For 10 crystals of three elements, the effective electron mass, minimum direct gap, effective hole mass and volume per atom were computed at the AM05 level with SIESTA. The values are given in the table.

| crystal | structure | electron mass (mₑ) | minimum direct gap (eV) | hole mass (mₑ) | volume per atom (Å³) |
|---|---|---|---|---|---|
| LuBO3 | R-3c | 0.47 | 5.383 | 1.2 | 11.3 |
| Li2CN2 | I4/mmm | 0.93 | 3.937 | 1.2 | 12.4 |
| HfSnO4 | Cmmm | 0.31 | 1.926 | 1.7 | 12.6 |
| Rb2HgF4 | I4/mmm | 0.62 | 3.645 | 0.8 | 20.3 |
| Mg3Te2Se | P-3m1 | 0.22 | 1.454 | 0.3 | 24.4 |
| Mg2Zn3Se5 | R3m | 0.12 | 1.649 | 0.3 | 24.8 |
| CdHgS2 | Cm | 0.06 | 0.497 | 0.2 | 25.5 |
| Cd3SeS2 | Imm2 | 0.11 | 1.004 | 0.3 | 25.8 |
| Ca3AsCl3 | Pm-3m | 0.42 | 1.826 | 0.4 | 26.6 |
| Pb5Te4S | I4/mmm | 0.18 | 0.452 | 0.1 | 32.6 |

Of the crystals listed, Pb5Te4S had the largest volume per atom (32.6 Å³) and LuBO3 the smallest (11.3 Å³). The data showed a general tendency for the minimum direct gap to be smaller where the volume per atom was larger. The comparison of Ca3AsCl3 with Mg3Te2Se ran counter to this: a volume per atom of 26.6 Å³ against 24.4 Å³ came with a minimum direct gap of 1.826 eV against 1.454 eV, so the minimum direct gap of Ca3AsCl3 was larger.